### Results: band gap on the k-point mesh, volume per atom and maximum atomic spin moment for crystals of space group I4/mcm

The table below lists the band gap on the k-point mesh, volume per atom and maximum atomic spin moment of 9 crystals of space group I4/mcm, which I calculated with PBE+U in VASP 6.6.1. Gaps under 0.1 eV are given as zero.

| crystal | gap on the k-point mesh (eV) | volume per atom (Å³) | max. spin moment of an atom (μB) |
|---|---|---|---|
| SrLa2NiO5 | 3.1 | 15.1 | 1.71 |
| BaSr2CrO5 | 1.5 | 16.0 | 1.93 |
| Cs4VCuF8 | 0.0 | 20.3 | 2.66 |
| MnPtF4 | 1.4 | 13.0 | 4.70 |
| EuCu9Si4 | 0.0 | 13.8 | 6.70 |
| EuSi2B2 | 0.0 | 17.6 | 6.71 |
| EuAu4Sn2 | 0.0 | 23.7 | 6.75 |
| Gd3Ag4Ge | 0.0 | 23.8 | 6.97 |
| Ca4GdSiGe2 | 0.0 | 27.1 | 7.00 |

As a rule in this table, a larger maximum atomic spin moment goes together with a larger volume per atom. One pair that does not fit is MnPtF4 (maximum atomic spin moment 4.70 μB, volume per atom 13.0 Å³) and SrLa2NiO5 (maximum atomic spin moment 1.71 μB, volume per atom 15.1 Å³). The maximum atomic spin moment of MnPtF4 is larger, and still its volume per atom is smaller. EuCu9Si4 and BaSr2CrO5 also go against the trend: EuCu9Si4 has the larger maximum atomic spin moment (6.70 μB against 1.93 μB), yet its volume per atom is smaller, 13.8 Å³ against 16.0 Å³ for BaSr2CrO5. I get the largest volume per atom for Ca4GdSiGe2, at 27.1 Å³, and the smallest volume per atom for MnPtF4, at 13.0 Å³. For EuSi2B2 I get a maximum atomic spin moment of 6.71 μB and for EuAu4Sn2 one of 6.75 μB, so nearly the same. Their volumes per atom, 17.6 Å³ and 23.7 Å³, are clearly apart. These are calculated results only. They do not show whether all the crystals can be made, and some have never existed except on paper.